Computed minimum optical phonon frequency, mean nearest-neighbour distance and transverse speed of sound for crystals that contain niobium

For each of 10 crystals that contain niobium, the table shows the minimum optical phonon frequency, mean nearest-neighbour distance and transverse speed of sound. These are calculated values (SevenNet-l3i5+D3(BJ), SevenNet 0.13.0).

```
crystal,structure,min. optical phonon at Γ (cm⁻¹),mean nearest-neighbour distance (Å),transverse speed of sound (km/s)
Na2NbSbO6,R-3,74.6,2.0604,3.463
TaNbBi2O8,P2/c,42.3,1.9492,2.125
KLiTaNbO6,R3,124.3,2.0060,2.512
Sr2NbAlO6,P4/mmm,30.5,2.0889,4.342
TaNbN2,Imm2,129.3,2.2054,3.709
BaNaHfNbO6,F-43m,-51.0,2.1970,3.881
Li2TaNbO6,R-3,-81.2,1.9948,3.734
LiNbAgSbO6,R3,83.5,2.0240,3.440
NbRhGe,half-Heusler,174.3,2.5712,1.976
NbRhPb,half-Heusler,142.4,2.7006,0.914
```

By minimum optical phonon frequency, NbRhGe comes out on top with 174.3 cm⁻¹ and Li2TaNbO6 at the bottom with −81.2 cm⁻¹. As a rule, a higher minimum optical phonon frequency comes with a lower transverse speed of sound here, with some exceptions. TaNbN2 and TaNbBi2O8 run the other way. The minimum optical phonon frequency of TaNbN2, at 129.3 cm⁻¹, is higher than the 42.3 cm⁻¹ of TaNbBi2O8, yet the transverse speed of sound of TaNbN2 is higher, at 3.709 km/s against 2.125 km/s. Sr2NbAlO6 and Li2TaNbO6 are another exception. Sr2NbAlO6 has the higher minimum optical phonon frequency (30.5 cm⁻¹ against −81.2 cm⁻¹), yet its transverse speed of sound is higher than that of Li2TaNbO6: 4.342 km/s against 3.734 km/s. The mean minimum optical phonon frequency is 31.9 cm⁻¹ among the 7 crystals that contain oxygen and 148.7 cm⁻¹ among the others. Negative values in the table are imaginary frequencies. Where one shows up, the structure is not stable as given.